For 7 crystals that contain barium, the minimum optical phonon frequency and refractive index at 193 nm were calculated with PBEsol using VASP, and the results are given below.

| crystal | structure | min. optical phonon at Γ (cm⁻¹) | refractive index at 193 nm |
|---|---|---|---|
| Ba2TaAsO6 | Fm-3m | -131.5 | 1.780 |
| BaHfP2O8 | P-3m1 | -49.7 | 1.829 |
| Ba3CdO4 | Amm2 | -162.5 | 2.143 |
| BaHfAs2O8 | P-3m1 | -55.9 | 2.166 |
| BaHfN2O8 | P-3m1 | -157.3 | 2.368 |
| BaO | NiAs type | 81.8 | 2.445 |
| Ba2HfTiO6 | P4/mmm | -283.4 | 2.672 |

Of all entries, the refractive index at 193 nm of Ba2HfTiO6 was highest (2.672), and that of Ba2TaAsO6 was lowest (1.780). Comparing minimum optical phonon frequency with refractive index at 193 nm for these crystals gave no clear tendency in either direction. For BaHfN2O8 2.368, BaHfP2O8 1.829, BaHfAs2O8 2.166, in which one element moved down its group, the refractive index at 193 nm did not follow a single direction. A negative value in the phonon table stood for an imaginary frequency. This was read as a sign that the structure was not stable in the given form. It was not shown by calculations of this kind that all of these crystals can be made, and some exist only on paper.